Properties of crystals of two elements: cohesive energy and bulk modulus

The table lists the cohesive energy and bulk modulus of 14 crystals of two elements, as calculated with PBE in the unnamed code. Unlike the other columns, the mean atomic mass follows from the formula alone.

| crystal | mean atomic mass (u) | cohesive energy (eV/atom) | bulk modulus (GPa) |
|---|---|---|---|
| BiTe (R-3m) | 168.29 | 2.5 | 40 |
| BiTe (Fm-3m) | 168.29 | 2.5 | 47 |
| TaP (I4_1md) | 105.96 | 6.8 | 203 |
| SnSe (Cmcm) | 98.84 | 3.3 | 23 |
| CoSb (NiAs type) | 90.35 | 4.0 | 133 |
| SnCl (P6_3mc) | 77.08 | 2.9 | 20 |
| AlSb (zinc blende) | 74.37 | 3.1 | 49 |
| ZnSe (F-43m) | 72.18 | 2.6 | 57 |
| Rb2S (antifluorite) | 67.67 | 2.5 | 16 |
| AlPd (CsCl type) | 66.70 | 4.4 | 155 |
| InN (zinc blende) | 64.41 | 3.7 | 122 |
| MoP (P-6m2) | 63.46 | 5.6 | 215 |
| SeS (Fm-3m) | 55.52 | 2.5 | 77 |
| NiAl (CsCl type) | 42.84 | 4.8 | 159 |

Where the cohesive energy is higher, the bulk modulus is usually higher too. An exception is seen for SnSe and SeS: SnSe has the higher cohesive energy of the two (3.3 eV/atom against 2.5 eV/atom), yet its bulk modulus is lower (23 GPa against 77 GPa). A further exception is given by SnCl and BiTe (Fm-3m): the cohesive energy of SnCl is higher (2.9 eV/atom against 2.5 eV/atom), yet its bulk modulus is lower (20 GPa against 47 GPa).